**Minimum direct gaps for a set of crystals of space group R3m that contain selenium**

For this exercise I calculated the minimum direct gaps of 9 crystals of space group R3m that contain selenium with rev-vdW-DF2, running CP2K, and collected the results in the table below. I took crystal structures that had already been relaxed with PBE+D3(BJ). Unlike the other columns, the mean atomic mass needs no calculation beyond the formula.

| crystal | mean atomic mass (u) | minimum direct gap (eV) |
|---|---|---|
| Bi3SbTe3Se3 | 137 | 0.171 |
| ZnSnSe2 | 86 | 0.514 |
| BiSb3Te3Se3 | 119 | 0.273 |
| Ga2SeS | 63 | 0.847 |
| InSe | 97 | 0.227 |
| ScSb3Te3Se3 | 103 | 0.342 |
| GaSe | 74 | 0.634 |
| W4SeS7 | 87 | 1.642 |
| MoSe2 | 85 | 1.552 |

No crystal in the table has a minimum direct gap above that of W4SeS7 (1.642 eV) or below that of Bi3SbTe3Se3 (0.171 eV). In most cases, the crystals whose minimum direct gap is larger are those whose mean atomic mass is lower. Not every pair fits. The mean atomic mass of W4SeS7 is higher than that of GaSe (87 u against 74 u), although the minimum direct gap of W4SeS7 is larger (1.642 eV against 0.634 eV). Among the 3 crystals that contain tellurium, the minimum direct gap averages 0.262 eV. The remaining crystals average 0.903 eV.